**Computed volume per atom, lattice parameter c and band gap for crystals of space group Cm**

Listed below are 7 crystals of space group Cm with their volume per atom, lattice parameter c and band gap, all calculated with vdW-DF3-opt1 using Quantum ESPRESSO 7.5.

```json
[
  {"crystal": "TaNb2Al7Cu2", "volume per atom (Å³)": 15.261, "c (Å)": 5.047, "band gap (eV)": 0.0},
  {"crystal": "CaMg3Se4", "volume per atom (Å³)": 28.030, "c (Å)": 7.557, "band gap (eV)": 2.5},
  {"crystal": "ZnHgSe2", "volume per atom (Å³)": 25.355, "c (Å)": 7.213, "band gap (eV)": 0.0},
  {"crystal": "BiSbTeSe2", "volume per atom (Å³)": 29.248, "c (Å)": 7.245, "band gap (eV)": 0.2},
  {"crystal": "B2AsP", "volume per atom (Å³)": 12.675, "c (Å)": 5.684, "band gap (eV)": 1.0},
  {"crystal": "TaNb2Al7Ni2", "volume per atom (Å³)": 14.951, "c (Å)": 4.944, "band gap (eV)": 0.0},
  {"crystal": "TaNb2Al7Co2", "volume per atom (Å³)": 14.795, "c (Å)": 4.902, "band gap (eV)": 0.0}
]
```

- Of all entries, CaMg3Se4 has the largest lattice parameter c (7.557 Å) and TaNb2Al7Co2 the smallest lattice parameter c (4.902 Å).
- In general, the volume per atom is larger where the lattice parameter c is larger.
- Compared with TaNb2Al7Ni2, B2AsP goes against the tendency. Its lattice parameter c is larger (5.684 Å against 4.944 Å), but its volume per atom is smaller (12.675 Å³ against 14.951 Å³).
- The 3 crystals that contain selenium have a mean lattice parameter c of 7.338 Å. The others have a mean lattice parameter c of 5.144 Å.